Minimum direct gaps of crystals that contain sulfur

We calculated the minimum direct gaps of 17 crystals that contain sulfur with PBEsol, using GPAW. The table collects the results. Before these calculations, the structures had been relaxed with PBE. The mean atomic mass is read off the formula. It is not an output of the calculations.

| crystal | structure | minimum direct gap (eV) | mean atomic mass (u) |
|---|---|---|---|
| ZnSO4 | I-4 | 5.0 | 27 |
| KNaH2S2 | Pm | 2.8 | 21 |
| TiSO5 | Pnma | 2.2 | 23 |
| MgBeS4 | P2_1/c | 2.0 | 27 |
| ZnS | wurtzite | 1.9 | 49 |
| SiGe3S8 | C2 | 1.9 | 42 |
| ZrSeS | I2_12_12_1 | 1.9 | 67 |
| Li3PSe2S2 | Fmm2 | 1.8 | 34 |
| BaTiSO2 | Pm | 1.7 | 50 |
| Cd2PbSe2S | Imm2 | 1.6 | 104 |
| Ag5PS4Cl2 | Amm2 | 1.5 | 64 |
| Zn2SeS | Pmc2_1 | 1.4 | 60 |
| Zn8Te3Se2S3 | Pm | 0.7 | 72 |
| CoSbS | P2_13 | 0.7 | 71 |
| HfSn3S8 | R-3m | 0.7 | 66 |
| HfS2 | Fd-3m | 0.6 | 81 |
| FeTeS | Pmn2_1 | 0.5 | 72 |

Crystals with a larger minimum direct gap mostly have a lower mean atomic mass. CoSbS and Cd2PbSe2S are one counterexample. The minimum direct gap of Cd2PbSe2S (1.6 eV) is larger than that of CoSbS (0.7 eV), but the mean atomic mass of Cd2PbSe2S (104 u) is higher than that of CoSbS (71 u).

A further exception is ZrSeS compared with BaTiSO2. By minimum direct gap, ZrSeS comes out ahead with 1.9 eV against 1.7 eV. Its mean atomic mass is nonetheless higher, 67 u against 50 u. Of the crystals here, 3 contain oxygen. The minimum direct gap averages 3.0 eV among them and 1.4 eV among the rest.

Not all of these crystals are necessarily makeable, and the calculations do not show which are. Some exist only on paper.